Crystals of space group Pmm2 that contain hafnium, with calculated Debye temperature, volume per atom and minimum optical phonon frequency

This table gives the Debye temperature, volume per atom and minimum optical phonon frequency of 13 crystals of space group Pmm2 that contain hafnium. The values come from PET-OMat-S calculations run in UPET. No calculation was needed for the mean atomic mass. The formula determines it.

```json
[
  {"crystal": "Hf3V5N8", "elastic Debye temperature (K)": 594.2, "mean atomic mass (u)": 56, "volume per atom (Å³)": 9.786, "min. optical phonon at Γ (cm⁻¹)": 90},
  {"crystal": "Zr2HfTiN4", "elastic Debye temperature (K)": 585.8, "mean atomic mass (u)": 58, "volume per atom (Å³)": 11.435, "min. optical phonon at Γ (cm⁻¹)": 146},
  {"crystal": "Zr2HfVN4", "elastic Debye temperature (K)": 550.8, "mean atomic mass (u)": 58, "volume per atom (Å³)": 11.345, "min. optical phonon at Γ (cm⁻¹)": 98},
  {"crystal": "Hf3Ta5N8", "elastic Debye temperature (K)": 499.2, "mean atomic mass (u)": 97, "volume per atom (Å³)": 11.052, "min. optical phonon at Γ (cm⁻¹)": 84},
  {"crystal": "ZrHf2MoO8", "elastic Debye temperature (K)": 483.5, "mean atomic mass (u)": 56, "volume per atom (Å³)": 11.044, "min. optical phonon at Γ (cm⁻¹)": 54},
  {"crystal": "KLaHf2O6", "elastic Debye temperature (K)": 455.1, "mean atomic mass (u)": 63, "volume per atom (Å³)": 14.086, "min. optical phonon at Γ (cm⁻¹)": 40},
  {"crystal": "ScZrHf2", "elastic Debye temperature (K)": 284.9, "mean atomic mass (u)": 123, "volume per atom (Å³)": 22.909, "min. optical phonon at Γ (cm⁻¹)": 83},
  {"crystal": "HfTiCuSb3", "elastic Debye temperature (K)": 272.0, "mean atomic mass (u)": 109, "volume per atom (Å³)": 20.863, "min. optical phonon at Γ (cm⁻¹)": 65},
  {"crystal": "ErZrHf2", "elastic Debye temperature (K)": 263.3, "mean atomic mass (u)": 154, "volume per atom (Å³)": 24.159, "min. optical phonon at Γ (cm⁻¹)": 76},
  {"crystal": "LuZrHf2", "elastic Debye temperature (K)": 256.1, "mean atomic mass (u)": 156, "volume per atom (Å³)": 23.862, "min. optical phonon at Γ (cm⁻¹)": 74},
  {"crystal": "DyZrHf2", "elastic Debye temperature (K)": 255.9, "mean atomic mass (u)": 153, "volume per atom (Å³)": 24.375, "min. optical phonon at Γ (cm⁻¹)": 75},
  {"crystal": "Sc2HfNbAg4", "elastic Debye temperature (K)": 225.3, "mean atomic mass (u)": 99, "volume per atom (Å³)": 19.324, "min. optical phonon at Γ (cm⁻¹)": 42},
  {"crystal": "YHfNbAl", "elastic Debye temperature (K)": 162.8, "mean atomic mass (u)": 97, "volume per atom (Å³)": 21.692, "min. optical phonon at Γ (cm⁻¹)": 69}
]
```

Crystals with a higher Debye temperature mostly have a smaller volume per atom. This is a tendency, and exceptions occur. Zr2HfTiN4 and ZrHf2MoO8 form an exception. The Debye temperature of Zr2HfTiN4 is 585.8 K, against 483.5 K for ZrHf2MoO8. The volume per atom of Zr2HfTiN4 is 11.435 Å³, which is larger than the 11.044 Å³ of ZrHf2MoO8. ScZrHf2 and Sc2HfNbAg4 form one more exception. With 284.9 K, ScZrHf2 has a higher Debye temperature than Sc2HfNbAg4 with 225.3 K. Even so, ScZrHf2 has a larger volume per atom, at 22.909 Å³ against 19.324 Å³.